## Films with (110) faces that contain nickel, density of states near the Fermi level and work function

The table lists density of states near the Fermi level and work function for 7 films with (110) faces that contain nickel, calculated with PBEsol in GPAW 26.7.0.

```
crystal              crystal structure                     film  DOS within 0.2 eV of the Fermi level (states/eV per atom)  work function (eV)
Al3In2Ni5(110)                       –  10 Å, In at the surface                                                        0.5                 4.2
Al3Ni5Sn2(110)                       –  10 Å, Sn at the surface                                                        0.5                 4.3
Ti2Ni3Pt3Si3Ge(110)                  –   7 Å, Ti at the surface                                                        0.6                 4.4
AlNi2Ge(110)                         –   8 Å, Ge at the surface                                                        0.6                 4.8
Zn2GaNi4Si(110)                      –   8 Å, Si at the surface                                                        0.6                 4.9
Fe2CoNi(110)                      Pmmm                    6.1 Å                                                        1.1                 5.1
FeNi2(110)                        Pmmm                    8.1 Å                                                        1.0                 5.1
```

Crystals with a larger work function mostly have a higher density of states near the Fermi level as well. The 3 crystals that contain aluminium have a mean work function of 4.4 eV, the others one of 4.9 eV.